### Point defects in crystals that contain zirconium and their calculated gap between filled and empty levels, maximum atomic spin moment and distance to the site's neighbours

The following table reports calculated gap between filled and empty levels, maximum atomic spin moment and distance to the site's neighbours for 11 point defects in crystals that contain zirconium. The calculations were made with PBEsol, and the unnamed code was used throughout.

| crystal | crystal structure | defect | gap between filled and empty levels (eV) | max. spin moment of an atom (μB) | mean distance to neighbours (Å) |
|---|---|---|---|---|---|
| Ba4Zr3O10 | I4/mmm | Cs-doped, cell of 34 atoms | 0.00 | 0.242 | 2.966 |
| Zr3TiO8 | P-43m | 3.12% N | 0.00 | 0.395 | 1.872 |
| ZrO2 | P4_2/nmc | Gd-doped, cell of 24 atoms | 0.00 | 6.726 | 2.284 |
| ZrHfO4 | P-4m2 | 12.5% Bi | 0.09 | 0.122 | 2.190 |
| ZrHfTi2O8 | Cmm2 | 12.5% V | 0.10 | 0.746 | 1.947 |
| ZrHfSi2O8 | I-4m2 | B-doped, cell of 48 atoms | 0.13 | 0.144 | 1.485 |
| BaZrO3 | cubic perovskite | As-doped, cell of 40 atoms | 0.14 | 0.388 | 2.474 |
| ZrZnN2 | P3m1 | Si-doped, cell of 36 atoms | 0.17 | 0.240 | 2.501 |
| ZrSiO4 | C2 | 25% Ga | 0.74 | 0.372 | 1.842 |
| ZrHfSiGeO8 | I-4 | Nb-doped, cell of 48 atoms | 0.82 | 0.495 | 2.170 |
| Mg2ZrO4 | I-42d | 6.25% N | 1.12 | 0.589 | 2.060 |

For the crystals listed, knowledge of the gap between filled and empty levels gives little indication of the distance to the site's neighbours. Taking separately the 3 crystals that contain silicon, one obtains a mean distance to the site's neighbours of 1.832 Å. The remaining crystals give 2.287 Å. The values of distance to the site's neighbours lie between 1.485 Å, found for B-doped ZrHfSi2O8, and 2.966 Å, found for Cs-doped Ba4Zr3O10.